We calculated the change in volume per atom and distance to the site's neighbours of 6 tin-doped crystals that contain phosphorus. The method was GFN1-xTB, and the program was tblite.

```json
[
  {"crystal": "Al3In2AsP4", "crystal structure": "R3m", "defect": "Sn-doped, cell of 40 atoms", "change in volume (%)": -0.453, "mean distance to neighbours (Å)": 2.560},
  {"crystal": "BP", "crystal structure": "wurtzite", "defect": "Sn-doped, cell of 72 atoms", "change in volume (%)": 2.685, "mean distance to neighbours (Å)": 2.434},
  {"crystal": "Al2GaP3", "crystal structure": "Imm2", "defect": "Sn-doped, −2% biaxial strain in the (100) plane, cell of 30 atoms", "change in volume (%)": 1.423, "mean distance to neighbours (Å)": 2.594},
  {"crystal": "Al2Ga6As7P", "crystal structure": "P3m1", "defect": "Sn-doped, cell of 48 atoms", "change in volume (%)": 0.828, "mean distance to neighbours (Å)": 2.695},
  {"crystal": "Al3As2P", "crystal structure": "I-4m2", "defect": "Sn-doped, cell of 30 atoms", "change in volume (%)": 1.800, "mean distance to neighbours (Å)": 2.697},
  {"crystal": "AlInP2", "crystal structure": "R3m", "defect": "Sn-doped, cell of 28 atoms", "change in volume (%)": -0.900, "mean distance to neighbours (Å)": 2.545}
]
```

We see no clear link between the distance to the site's neighbours and the change in volume per atom in these data. Group the crystals that contain arsenic. There are 3 of them, with a mean distance to the site's neighbours of 2.651 Å. The others average 2.524 Å. The distance to the site's neighbours is largest for Sn-doped Al3As2P (2.697 Å) and smallest for Sn-doped BP (2.434 Å).